### Density, volume per atom and band gap for a set of crystals of space group I4/mmm that contain chlorine

For 10 crystals of space group I4/mmm that contain chlorine, the table gives density, volume per atom and band gap. The values come from PBE calculations run in VASP.

```
crystal	density (g/cm³)	volume per atom (Å³)	band gap (eV)
K5Br4Cl	2.5	36.759	4.36
Rb5H4Cl	2.2	34.966	2.85
Na3ScCl4F2	1.6	30.643	4.20
K2WBr2Cl4	3.5	29.498	0.00
Cd3Cl4F2	3.3	28.544	2.46
Na5Br4Cl	2.9	26.656	4.16
Ag3AuCl4	6.2	22.282	0.00
Li5Br4Cl	3.2	20.193	5.07
Li3AuCl4	3.9	19.203	0.00
Cu3AuCl4	5.9	18.656	0.00
```

On the whole, density runs against volume per atom: where the volume per atom is larger, the density tends to be lower. The trend does not hold for K5Br4Cl and Na3ScCl4F2. Although the volume per atom of K5Br4Cl is larger (36.759 Å³ versus 30.643 Å³), its density is higher (2.5 g/cm³ versus 1.6 g/cm³). The higher density of K5Br4Cl comes entirely from its heavier atoms. Their mean mass is 55.06 u, compared with 29.37 u for Na3ScCl4F2, and this outweighs the larger volume per atom of K5Br4Cl. Another case runs against the tendency. The volume per atom of K2WBr2Cl4 (29.498 Å³) is larger than that of Na5Br4Cl (26.656 Å³), whereas the density of K2WBr2Cl4 (3.5 g/cm³) is higher than the density of Na5Br4Cl (2.9 g/cm³). K2WBr2Cl4 has the larger volume per atom, yet it is denser than Na5Br4Cl because its atoms are heavier on average, at 62.63 u against 47.00 u. Density is mean atomic mass over volume per atom, so the heavier atoms more than make up for the extra room. Of all entries, K5Br4Cl has the largest volume per atom (36.759 Å³) and Cu3AuCl4 the smallest (18.656 Å³). Along the series Li5Br4Cl 20.193 Å³, Na5Br4Cl 26.656 Å³, K5Br4Cl 36.759 Å³, where one element moves down its group, the volume per atom rises at each step. Band gaps calculated with PBE are usually smaller than measured ones. PBE tends to overestimate volumes slightly, and the densities it gives are therefore slightly too low.